Calculated band gap, electron affinity and ionisation energy for films that contain barium

Calculations with HSE06@PBE in GPAW supplied the band gap, electron affinity and ionisation energy for the 8 films that contain barium listed here. Before these calculations, the structures were relaxed with a different method, PBEsol.

| crystal | crystal structure | film | band gap (eV) | electron affinity (eV) | ionisation energy (eV) |
|---|---|---|---|---|---|
| BaS2(010) | C2/c | 7.0 Å | 2.23 | 1.8 | 4.029 |
| Ba2ZrO4(001) | I4/mmm | 6.7 Å | 3.99 | 0.9 | 4.938 |
| BaSn2PbS4(010) | – | 12 Å, Pb at the surface | 2.41 | 2.9 | 5.301 |
| BaSrSnO4(001) | – | 13 Å, Sr at the surface | 4.15 | 1.7 | 5.810 |
| Ba2LaTaO6(010) | C2/m | 9.1 Å | 3.59 | 2.6 | 6.169 |
| Ba2LiReO6(110) | Fm-3m | 11.4 Å | 3.34 | 3.4 | 6.709 |
| BaSrCl4(101) | P4/mmm | 16.3 Å | 6.52 | 1.6 | 8.120 |
| Ba2CaF6(11-20) | P-3m1 | 8.5 Å | 7.54 | 0.7 | 8.271 |

Of all the entries, Ba2CaF6(11-20) shows the highest ionisation energy and BaS2(010) the lowest: 8.271 eV against 4.029 eV. A higher ionisation energy usually goes along with a larger band gap, although the pattern is not strict. One departure from the rule concerns Ba2LiReO6(110) and Ba2ZrO4(001). Although Ba2LiReO6(110) has the higher ionisation energy (6.709 eV, compared with 4.938 eV), its band gap of 3.34 eV is smaller than the 3.99 eV of Ba2ZrO4(001).